# Calculated Fermi velocity and volume per atom of crystals of four elements

The Fermi velocity and volume per atom of 11 crystals of four elements follow, all computed in VASP 6.6.1 with AM05.

```
crystal   structure  mean Fermi velocity (×10⁵ m/s)  volume per atom (Å³)
TaGeSnC        Pmm2                            4.77                  19.3
InCuAgIr       Pmmm                            6.80                  15.3
TiIrRuGe       P4mm                            2.66                  14.1
AlCoAgPt      F-43m                            3.11                  13.8
TaAlNiRu       P4mm                            3.40                  13.7
MnNiPdPt       Pmmm                            3.02                  13.2
TiAlNiRu       P4mm                            3.89                  13.1
ZrInCN       P4/mmm                            7.49                  12.8
WMoSiC         P3m1                            4.41                  12.3
TiInCN       P4/mmm                            5.32                  11.5
NbVCN          P3m1                            3.71                   9.6
```

- The highest Fermi velocity belongs to ZrInCN (7.49 ×10⁵ m/s), the lowest to TiIrRuGe (2.66 ×10⁵ m/s).
- Sorted by volume per atom, the crystals show no clear pattern in Fermi velocity.
- The mean Fermi velocity is 6.54 ×10⁵ m/s for the 3 crystals that contain indium and 3.62 ×10⁵ m/s for all others.